## Comparing band gap, volume per atom and density in crystals with the half-Heusler structure that contain tellurium

We calculated the band gap, volume per atom and density of 6 crystals with the half-Heusler structure that contain tellurium with PBE, using GPAW 26.7.0. The results are shown in the table below.

| crystal | band gap (eV) | volume per atom (Å³) | density (g/cm³) |
|---|---|---|---|
| ScCoTe | 0.9 | 18.450 | 6.95 |
| ZrTeO | 0.6 | 21.640 | 6.01 |
| MnCoTe | 0.0 | 16.721 | 7.99 |
| CeTeO | 0.7 | 25.464 | 6.17 |
| LaCoTe | 0.6 | 23.412 | 7.69 |
| RbKTe | 2.0 | 49.840 | 2.80 |

There is a tendency in the table: where the density is higher, the band gap is usually smaller. It is a tendency, not a strict law, so some crystals may not follow it. ScCoTe does not follow this pattern. Its density of 6.95 g/cm³ is higher than the 6.01 g/cm³ of ZrTeO, yet its band gap, 0.9 eV, is larger than that of ZrTeO (0.6 eV). The band gap spans a range from 0.0 eV for MnCoTe up to 2.0 eV for RbKTe. These are the smallest and largest values in the table. Measured band gaps are usually larger than those calculated with PBE.